For 8 crystals of space group C2/m, the density of states near the Fermi level and degree of spin polarisation near the Fermi level were calculated with LDA (VWN) using FLEUR and are given below. The geometries were taken from an earlier relaxation with PBEsol.

```
crystal   DOS within 0.2 eV of the Fermi level (states/eV per atom)  degree of spin polarisation (%)
Ta4Cr2N3                                                       0.75                                3
Co3Pd2                                                         0.97                               72
Co3Ni2                                                         1.01                               67
Co3Pt2                                                         1.04                               55
Co5Pd2                                                         1.07                               68
Fe2Co3                                                         1.40                                8
Co5Ir                                                          1.48                               24
Co5Ru                                                          1.61                               17
```

Within this set, the density of states near the Fermi level gives no clear indication of the degree of spin polarisation near the Fermi level. Along the series Co3Ni2 67 %, Co3Pd2 72 %, Co3Pt2 55 %, where only one element changes down a group, the degree of spin polarisation near the Fermi level rises at some steps and falls at others. With 72 %, the degree of spin polarisation near the Fermi level of Co3Pd2 is the highest in the table. That of Ta4Cr2N3, 3 %, is the lowest.